The table below lists the shear modulus, mean nearest-neighbour distance and elastic constant C33 of 10 crystals that contain platinum, calculated with PET-OMat-S in UPET.

| crystal | shear modulus (GPa) | mean nearest-neighbour distance (Å) | C33 (GPa) |
|---|---|---|---|
| CoPt2Si6 (P-3m1) | 33 | 2.39 | 216 |
| Mn3Fe5Pt2 (R-3m) | 32 | 2.41 | 202 |
| NiPtSi (P6_3/mmc) | 48 | 2.42 | 188 |
| Co2NiPt (P3m1) | 91 | 2.49 | 351 |
| PdPtGe (I-4m2) | 39 | 2.55 | 172 |
| FeNiPdPt (R3m) | 70 | 2.56 | 299 |
| Al3PtRhRu (P4mm) | 92 | 2.59 | 340 |
| GaCu6Pt (P4/mmm) | 43 | 2.60 | 170 |
| CoPt (NiAs type) | 96 | 2.65 | 345 |
| La2ZnPt (P4/mmm) | 14 | 3.20 | 67 |

For most pairs of crystals, the one with the higher elastic constant C33 also has the higher shear modulus. One counterexample is Mn3Fe5Pt2, whose elastic constant C33 of 202 GPa is higher than that of GaCu6Pt (170 GPa). Its shear modulus of 32 GPa is nevertheless lower than the 43 GPa found for GaCu6Pt. Among these crystals, CoPt has the highest shear modulus, at 96 GPa, and La2ZnPt the lowest, at 14 GPa.